**Table of formation energy, c-axis Drude plasma energy and basal-plane product of resistivity and mean free path: crystals that contain cobalt**

This table holds formation energy, c-axis Drude plasma energy and basal-plane product of resistivity and mean free path of 7 crystals that contain cobalt. Each value is a PBE result from VASP.

```
crystal,formation energy (eV/atom),c-axis Drude plasma energy (eV),basal-plane product of resistivity and mean free path (×10⁻¹⁶ Ω m²)
CoNi2Cu2 (I4/mmm),0.0913,5.11,6.4
TlCo2S2 (I4/mmm),-0.3544,1.80,11.4
Co2NiPt (P4/mmm),-0.0678,6.54,6.6
CoPd (P3m1),0.0512,4.70,6.3
MnFe2Co (P3m1),0.0596,4.65,4.9
NbCo2Ru (P4/mmm),-0.1580,5.65,7.1
FeCo2Ni (P3m1),0.0151,5.06,7.1
```

TlCo2S2 has the largest basal-plane product of resistivity and mean free path in the table, 11.4 ×10⁻¹⁶ Ω m². MnFe2Co has the smallest, 4.9 ×10⁻¹⁶ Ω m². As a rule, where the formation energy is higher, the basal-plane product of resistivity and mean free path is smaller. The tendency does not always hold. For CoNi2Cu2, the formation energy is higher than for CoPd (0.0913 eV/atom against 0.0512 eV/atom), and still its basal-plane product of resistivity and mean free path is larger (6.4 ×10⁻¹⁶ Ω m² against 6.3 ×10⁻¹⁶ Ω m²).